For 12 tellurium-doped crystals, the distance to the site's neighbours, change in volume per atom and gap between filled and empty levels given below were computed with the unnamed plane-wave code at the r2SCAN+rVV10 level.

| crystal | crystal structure | defect | mean distance to neighbours (Å) | change in volume (%) | gap between filled and empty levels (eV) |
|---|---|---|---|---|---|
| GeS2 | P4_2/nmc | Te-doped, cell of 24 atoms | 2.55 | 3.57 | 0.62 |
| Cu3AsS4 | Pmn2_1 | Te-doped, cell of 32 atoms | 2.52 | 2.59 | 0.00 |
| In3Sb2As | Imm2 | Te-doped, cell of 30 atoms | 2.93 | 2.49 | 0.00 |
| CaP | P-62m | Te-doped, cell of 36 atoms | 2.74 | 2.00 | 0.00 |
| ThSeO | P4/nmm | Te-doped, cell of 24 atoms | 3.32 | 1.93 | 1.06 |
| CdSe | wurtzite | Te-doped, cell of 36 atoms | 2.95 | 1.72 | 0.57 |
| Ga3In3SbAs5 | P3m1 | Te-doped, cell of 48 atoms | 2.79 | 1.71 | 0.00 |
| HfSe2 | CdI2 type | Te-doped, cell of 27 atoms | 2.76 | 1.34 | 1.00 |
| Cu2ZnSnSe4 | I-4 | Te-doped, cell of 32 atoms | 2.74 | 1.05 | 0.23 |
| HfO2 | P4_2/nmc | Te-doped, cell of 48 atoms | 2.15 | 0.77 | 3.81 |
| Al2AsP | Pm | Te-doped, cell of 48 atoms | 2.66 | 0.70 | 0.00 |
| PbI2 | P3m1 | Te-doped, cell of 36 atoms | 3.11 | −1.02 | 0.04 |

A comparison of the change in volume per atom with the gap between filled and empty levels yields no discernible pattern across this set.